## A table of band gaps for crystals with the rutile structure

For 8 crystals with the rutile structure, the band gaps were calculated with r2SCAN in Quantum ESPRESSO, and the table gathers the results. Before these calculations, the crystal structures were relaxed with PBEsol. One column stands apart: the mean atomic mass follows from the composition, not from the calculations.

| crystal | band gap (eV) | mean atomic mass (u) |
|---|---|---|
| WO2 | 0.000 | 71.9 |
| HfO2 | 4.292 | 70.2 |
| PdF2 | 0.000 | 48.1 |
| ZrO2 | 4.208 | 41.1 |
| CaCl2 | 6.062 | 37.0 |
| VO2 | 0.000 | 27.6 |
| TiO2 | 2.375 | 26.6 |
| CaH2 | 3.244 | 14.0 |

Down a group, the band gap grows at each step in this series: TiO2 2.375 eV, ZrO2 4.208 eV, HfO2 4.292 eV. No clear link between band gap and mean atomic mass emerges from these rows. HfO2 and ZrO2 have nearly the same band gap, 4.292 eV and 4.208 eV, yet their mean atomic masses differ clearly: 70.2 u against 41.1 u.